### A table of ionisation energy and minimum direct gap for films that contain silicon

Each row of the table below is one of 8 films that contain silicon. The columns give the ionisation energy and minimum direct gap, which we calculated with PBE+D3(BJ) in VASP 6.6.1. The structures used here came from an earlier relaxation with PBE.

```
crystal           crystal structure              film  ionisation energy (eV)  minimum direct gap (eV)
SiO2(110)                    C222_1             4.4 Å                    8.35                    5.337
SnSiO4(110)                I4_1/amd             9.3 Å                    7.87                    1.732
MgSiO3(100)                    C2/m             5.2 Å                    6.34                    2.811
SiC(10-10)                 wurtzite  10.7 Å, H-capped                    4.95                    3.009
SiGe2C(11-20)                  P3m1             7.2 Å                    4.70                    0.556
Si3C(11-20)                    P3m1             3.4 Å                    4.59                    0.156
SiSn(100)                      Pmma   8.4 Å, H-capped                    4.58                    1.144
CaAl2SiPb(11-20)               P3m1             4.3 Å                    4.25                    0.766
```

The highest ionisation energy in the table belonged to SiO2(110), with 8.35 eV, and the lowest to CaAl2SiPb(11-20), with 4.25 eV. Next we compared the minimum direct gap with the ionisation energy. Crystals with a larger minimum direct gap mostly had a higher ionisation energy as well, though not in every case. Not all crystals followed this. Compared with SnSiO4(110), SiC(10-10) had a larger minimum direct gap, 3.009 eV against 1.732 eV, and still a lower ionisation energy, 4.95 eV against 7.87 eV. The tendency did not hold for SiSn(100) and SiGe2C(11-20) either. Although SiSn(100) had a larger minimum direct gap (1.144 eV, compared with 0.556 eV for SiGe2C(11-20)), its ionisation energy (4.58 eV) was lower than that of SiGe2C(11-20) (4.70 eV). Among the crystals, 3 contain oxygen. Their mean ionisation energy was 7.52 eV, while the others had a mean ionisation energy of 4.61 eV.